Exercise on films that contain sulfur: work function, band gap and mean nearest-neighbour distance

For this exercise we calculated the work function, band gap and mean nearest-neighbour distance of 15 films that contain sulfur with LDA, using VASP, and collected the results in the table.

| crystal | crystal structure | film | work function (eV) | band gap (eV) | mean nearest-neighbour distance (Å) |
|---|---|---|---|---|---|
| TiS(11-20) | WC type | 9.6 Å | 3.871 | 0.000 | 2.40 |
| Hf3C2S(110) | – | 10 Å, S at the surface | 3.875 | 0.000 | 2.23 |
| VTl2CS(11-20) | P-6m2 | 5.1 Å | 3.990 | 0.000 | 2.31 |
| CuS(001) | Cmcm | 21.1 Å | 4.003 | 0.000 | 2.16 |
| NaSmS2(11-20) | R-3m | 4.0 Å | 4.620 | 0.000 | 2.61 |
| CaMoS2Cl(100) | I-4m2 | 3.8 Å | 4.909 | 0.000 | 2.32 |
| IrSbS(100) | Pmn2_1 | 5.8 Å | 5.111 | 0.000 | 2.34 |
| PdS2(010) | Pbca | 8.4 Å | 5.157 | 0.000 | 2.14 |
| Pd4S(100) | P-42_1c | 7.6 Å | 5.181 | 0.000 | 2.26 |
| Zr2HfS6(11-20) | P-3m1 | 4.7 Å | 5.212 | 0.000 | 2.48 |
| Cd2Pb3S5(001) | – | 15 Å, Cd at the surface | 5.244 | 0.000 | 2.73 |
| SeS(001) | P4/mmm | 8.2 Å | 5.403 | 0.000 | 2.63 |
| AgAuSeS(11-20) | R3m | 6.0 Å | 5.538 | 0.000 | 2.35 |
| Zn2Pb3S5(001) | – | 15 Å, Zn at the surface | 5.681 | 0.000 | 2.59 |
| V5S2O8(100) | – | 11 Å, S at the surface | 5.804 | 0.000 | 1.88 |

We looked for a link between the work function and the mean nearest-neighbour distance in this table and found none that is clear. Compare Pd4S(100) and Cd2Pb3S5(001). The work function hardly differs (5.181 eV against 5.244 eV), while the mean nearest-neighbour distance differs clearly (2.26 Å against 2.73 Å).